# The distance to the site's neighbours and maximum gap near the Fermi level of point defects in crystals that contain arsenic from calculation

For each of 11 point defects in crystals that contain arsenic, the table gives the distance to the site's neighbours and maximum gap near the Fermi level as calculated with PBEsol in the unnamed plane-wave code.

| crystal | crystal structure | defect | mean distance to neighbours (Å) | max. gap near the Fermi level (eV) |
|---|---|---|---|---|
| Zn2Si2As3P | C2 | S-doped, cell of 32 atoms | 2.39 | 0.81 |
| Al4As3P | Amm2 | Ge-doped, cell of 64 atoms | 2.44 | 1.09 |
| Al4Ga4As5P3 | Pm | Ge-doped, cell of 32 atoms | 2.44 | 0.72 |
| Al4SbAs3 | P-42m | 3.12% Si, +1.5% biaxial strain in the (001) plane | 2.47 | 0.48 |
| AlGa2InAs4 | P-4m2 | Ge-doped, cell of 32 atoms | 2.50 | 0.25 |
| Mg2AsI | P3m1 | Au-doped, −0.75% biaxial strain in the (0001) plane, cell of 36 atoms | 2.52 | 0.44 |
| Al2Ga2As3P | P-4m2 | Se-doped, cell of 32 atoms | 2.54 | 0.99 |
| Ga5As4P | Imm2 | Se-doped, cell of 30 atoms | 2.55 | 0.43 |
| Al3In5As4P4 | Cm | Cd-doped, cell of 32 atoms | 2.57 | 0.51 |
| AlAs | zinc blende | Br-doped, cell of 54 atoms | 2.73 | 1.36 |
| ZnInAsTe | R3m | Cl-doped, cell of 28 atoms | 2.73 | 0.23 |

I see no clear connection between the distance to the site's neighbours and the maximum gap near the Fermi level of these crystals. A pair with almost equal distance to the site's neighbours is Se-doped Al2Ga2As3P and Se-doped Ga5As4P, at 2.54 Å and 2.55 Å. Their maximum gap near the Fermi level differs clearly, at 0.99 eV and 0.43 eV.